# Lattice parameter a, minimum direct gap and minimum optical phonon frequency of crystals of the CdI2 type

This page collects lattice parameter a, minimum direct gap and minimum optical phonon frequency for 12 crystals of the CdI2 type. All values come from rVV10 calculations in the unnamed plane-wave code.

```
crystal	a (Å)	minimum direct gap (eV)	min. optical phonon at Γ (cm⁻¹)
MgI2	4.194	3.274	63.0
HfS2	3.668	1.829	136.4
SiSe2	3.549	0.993	121.3
GeO2	2.930	2.481	377.7
SiO2	2.714	5.844	524.8
PtS2	3.625	0.689	275.0
MgCl2	3.657	5.108	154.1
SiS2	3.327	1.892	221.8
SnS2	3.742	1.155	183.0
HfO2	3.271	4.649	261.9
SnO2	3.256	1.328	372.0
NiO2	2.843	0.930	472.1
```

In most cases, a higher minimum optical phonon frequency goes together with a smaller lattice parameter a. Compare SnS2 with SiSe2: SnS2 has the higher minimum optical phonon frequency, 183.0 cm⁻¹ against 121.3 cm⁻¹, while its lattice parameter a of 3.742 Å is larger than the 3.549 Å of SiSe2. At the top of the range for lattice parameter a stands MgI2 with 4.194 Å. At the bottom stands SiO2 with 2.714 Å.